**Worked example: density and net spin moment per atom of crystals that contain manganese**

Using ABINIT with PBE, density and net spin moment per atom were computed for 7 crystals that contain manganese, and these values make up the table below.

| crystal | structure | density (g/cm³) | net moment per atom (μB) |
|---|---|---|---|
| MnO | rock salt | 5.3 | 2.419 |
| Mn3AlC | Pm-3m | 6.2 | 0.780 |
| Mn3GaC | Pm-3m | 7.4 | 0.815 |
| MnZn | CsCl type | 7.5 | 1.428 |
| Mn3InC | Pm-3m | 7.9 | 1.194 |
| MnPtAs | half-Heusler | 9.9 | 1.348 |
| MnPtSn | half-Heusler | 10.1 | 1.275 |

The net spin moment per atom ranges from 0.780 μB for Mn3AlC up to 2.419 μB for MnO. Within this table, density and net spin moment per atom show no clear relation.